**Table of ionisation energy, minimum direct gap and electron affinity for sheets that contain sulfur**

We calculated the ionisation energy, minimum direct gap and electron affinity of 9 sheets that contain sulfur with PBE in CP2K. The table collects the results. Structural relaxation was carried out beforehand with PBE+D3(BJ).

| crystal | form | ionisation energy (eV) | minimum direct gap (eV) | electron affinity (eV) |
|---|---|---|---|---|
| Hf3TiS8 | 2 layers | 6.34 | 0.7 | 5.7 |
| WS3 | 2 layers | 5.84 | 1.1 | 4.8 |
| Sb2S3 | 2 layers | 5.51 | 1.3 | 4.3 |
| NbS2Cl2 | 2 layers | 5.52 | 1.5 | 4.0 |
| PtS2 | turned 180°, S over S | 5.97 | 1.5 | 4.6 |
| HfSn2S6 | single layer | 6.86 | 1.5 | 5.8 |
| Re3S4Cl | single layer | 6.71 | 1.6 | 5.1 |
| WS2 | turned 180°, S over a hollow | 5.13 | 2.0 | 3.7 |
| HfS2 | 4 layers | 6.49 | 2.0 | 5.3 |

For these crystals, minimum direct gap and electron affinity are not clearly related.